# Crystals of space group R3m that contain carbon and their calculated density and density of states near the Fermi level

The entries in the table are the density and density of states near the Fermi level of 9 crystals of space group R3m that contain carbon, computed with r2SCAN in the unnamed code. The mean atomic mass in the table is not a result of the calculations but follows directly from the chemical formula.

```
crystal	mean atomic mass (u)	density (g/cm³)	DOS within 0.2 eV of the Fermi level (states/eV per atom)
TiTaCN	64	10.17	0.33
Si6GeC	32	2.90	0.04
Zr2Si3Sn2C3	54	5.18	0.44
Ti2Si3Sn2C3	45	4.85	0.39
VWCS	70	9.41	0.69
Hf2Si3Sn2C3	71	7.26	0.28
HfTiC	79	8.95	0.61
TiTaC2	63	7.75	0.32
Si7C3	23	2.84	0.16
```

The density ranges from 2.84 g/cm³ for Si7C3 to 10.17 g/cm³ for TiTaCN. On the whole, the mean atomic mass is higher where the density is higher. An exception is found in TiTaCN and Hf2Si3Sn2C3, where the crystal with the higher density, TiTaCN (10.17 g/cm³ against 7.26 g/cm³), has the lower mean atomic mass, 64 u against 71 u. We find Hf2Si3Sn2C3 to be less dense than TiTaCN even though its atoms are heavier. Each atom of Hf2Si3Sn2C3 occupies more room (16.350 Å³ against 10.400 Å³), and since density is the mean atomic mass over the volume per atom, this is enough to explain the result. Only one element differs between the members of the series Ti2Si3Sn2C3 4.85 g/cm³, Zr2Si3Sn2C3 5.18 g/cm³, Hf2Si3Sn2C3 7.26 g/cm³, moving down a group, and the density increases throughout.

A calculation of this kind does not establish that a crystal can be made, and some of the crystals considered here exist only on paper.